## Crystals that contain palladium: Poisson's ratio and minimum optical phonon frequency

For 10 crystals that contain palladium we calculated the Poisson's ratio and minimum optical phonon frequency with MACE-MPA-0, using MACE 0.3.16, and collected the results in the table below.

```
crystal,structure,Poisson's ratio,min. optical phonon at Γ (cm⁻¹)
In8AuPd,C222,0.424,35
CdPdO2,P4/mmm,0.385,-167
CdPdO2,Pmna,0.385,39
NiAu2PdSi4,Pm,0.375,30
CuPdSn2,P3m1,0.371,40
Sc2InPd,F-43m,0.363,107
CoNiPd2,Pmm2,0.333,111
Ni5Pd2,Immm,0.320,78
FeNi3Pd2,P4mm,0.318,89
Fe3CoNi4Pd4,Pmm2,0.301,85
```

The highest minimum optical phonon frequency here is that of CoNiPd2, 111 cm⁻¹, and the lowest is that of CdPdO2 (P4/mmm), -167 cm⁻¹. The minimum optical phonon frequency and the Poisson's ratio mostly move in opposite directions: a higher minimum optical phonon frequency usually comes with a lower Poisson's ratio. CoNiPd2 and Fe3CoNi4Pd4 are an example where the tendency fails: the minimum optical phonon frequency of CoNiPd2 is higher (111 cm⁻¹ against 85 cm⁻¹), and still its Poisson's ratio, 0.333, is higher than the 0.301 found for Fe3CoNi4Pd4. The phonon frequencies below follow the usual convention: a negative number denotes an imaginary frequency. Any structure with one is not stable in the form shown.